Calculations with PBE+SOC in the unnamed plane-wave code gave the minimum direct gap, density and mean nearest-neighbour distance of 8 crystals of two elements. These values are collected in the table. Mean atomic mass depends only on the formula. It is not a result of the calculations.

| crystal | minimum direct gap (eV) | density (g/cm³) | mean atomic mass (u) | mean nearest-neighbour distance (Å) |
|---|---|---|---|---|
| AlN (wurtzite) | 4.0 | 3.2 | 20.5 | 1.90 |
| TlCl (rock salt) | 2.3 | 5.8 | 119.9 | 3.26 |
| TlBr (rock salt) | 2.0 | 6.1 | 142.1 | 3.38 |
| TlI (rock salt) | 1.8 | 6.2 | 165.6 | 3.55 |
| CsAu (CsCl type) | 1.4 | 6.6 | 164.9 | 3.78 |
| RbAu (CsCl type) | 1.4 | 6.4 | 141.2 | 3.63 |
| RuAs2 (Pnnm) | 0.8 | 8.1 | 83.6 | 2.47 |
| SnO2 (P4_2/mnm) | 0.7 | 6.6 | 50.2 | 2.09 |

The mean nearest-neighbour distance ranges from 1.90 Å for AlN to 3.78 Å for CsAu. In most pairs of crystals, the one with the higher mean atomic mass also has the larger mean nearest-neighbour distance. TlBr is an exception. Its mean atomic mass is higher than that of RbAu, 142.1 u against 141.2 u. Yet its mean nearest-neighbour distance is smaller, 3.38 Å against 3.63 Å. The mean nearest-neighbour distance rises steadily down the group: TlCl 3.26 Å, TlBr 3.38 Å, TlI 3.55 Å.